# Table of crystals that contain yttrium with volume per atom, density and band gap

What follows is a table of 11 crystals that contain yttrium. The volume per atom, density and band gap in it were calculated at the r2SCAN level with VASP.

| crystal | volume per atom (Å³) | density (g/cm³) | band gap (eV) |
|---|---|---|---|
| CsYHgSe3 (Cmcm) | 31.98 | 5.7 | 1.84 |
| Na2YTe2F (Cmmm) | 28.54 | 4.0 | 1.26 |
| LuYSn6 (P4/mmm) | 25.53 | 7.9 | 0.00 |
| YAl2Ni (P4/mmm) | 17.68 | 4.7 | 0.00 |
| ThY3N4 (Pm-3m) | 15.41 | 7.5 | 0.00 |
| Y2O3 (R-3c) | 14.57 | 5.1 | 5.06 |
| Y3ScO6 (Cmc2_1) | 13.51 | 5.0 | 4.28 |
| Y2ScGaN4 (P4mm) | 12.85 | 5.6 | 0.81 |
| YSc2In2N5 (C2/c) | 12.62 | 6.3 | 1.94 |
| YGaN2 (P4/mmm) | 12.61 | 6.1 | 0.00 |
| YTiO3 (cubic perovskite) | 11.53 | 5.3 | 0.00 |

In this set, CsYHgSe3 has the largest volume per atom, 31.98 Å³, and YTiO3 the smallest, 11.53 Å³. Volume per atom and density don't seem to be connected in any obvious way here. Mean atomic mass in u, divided by volume per atom in Å³, times 1.6605: that is the density in g/cm³. Splitting the table helps here: 4 crystals contain nitrogen, with a mean volume per atom of 13.37 Å³, while the others average 20.48 Å³.